# Properties of point defects in crystals that contain oxygen: gap between filled and empty levels and maximum atomic spin moment

Using VASP, the gap between filled and empty levels and maximum atomic spin moment of 16 point defects in crystals that contain oxygen were calculated with HSE06. The results are tabulated below. Before these calculations, the structures were relaxed with PBE.

| crystal | crystal structure | defect | gap between filled and empty levels (eV) | max. spin moment of an atom (μB) |
|---|---|---|---|---|
| MgRh2O4 | spinel | Rh vacancy, cell of 27 atoms | 0.85 | 0.6 |
| Mg5ZnO6 | P2/m | 8.33% N | 0.00 | 0.5 |
| TiSiO4 | P2 | Ti vacancy (site 2 of 3), cell of 35 atoms | 0.78 | 0.4 |
| MgZnO2 | Pmn2_1 | Zn vacancy, +0.8% biaxial strain in the (001) plane, cell of 31 atoms | 0.05 | 0.4 |
| YNbSi2O8 | I-4m2 | 25% Ga | 0.00 | 0.1 |
| SrWO4 | I4_1/a | W vacancy, cell of 23 atoms | 2.48 | 0.5 |
| Zr3HfO8 | P-42m | Zr vacancy (site 2 of 2), cell of 23 atoms | 2.05 | 0.7 |
| HfSi3O8 | P2 | Si vacancy (site 3 of 3), cell of 23 atoms | 0.39 | 0.6 |
| MgZn5O6 | R3 | Mn-doped, cell of 24 atoms | 1.95 | 4.5 |
| YAlO3 | R-3c | 25% Ba | 0.00 | 0.3 |
| SiO2 | P3_221 | 11.1% Al | 0.28 | 0.3 |
| ZnSiO3 | Imm2 | Zn vacancy, cell of 29 atoms | 0.06 | 0.4 |
| Hf3GeO8 | P-43m | F interstitial, cell of 25 atoms | 0.00 | 0.1 |
| Y2O3 | R-3c | Ti-doped, cell of 30 atoms | 2.76 | 0.9 |
| Li2TaNbO6 | R-3 | Hf-doped, cell of 40 atoms | 0.00 | 0.1 |
| TiO2 | C2 | 25% Al | 1.80 | 0.4 |

Crystals with a larger gap between filled and empty levels mostly have a larger maximum atomic spin moment as well. An exception is seen for SiO2 with 11.1% Al and Mg5ZnO6 with 8.33% N: SiO2 with 11.1% Al has the larger gap between filled and empty levels of the two (0.28 eV against 0.00 eV), yet its maximum atomic spin moment is smaller (0.3 μB against 0.5 μB).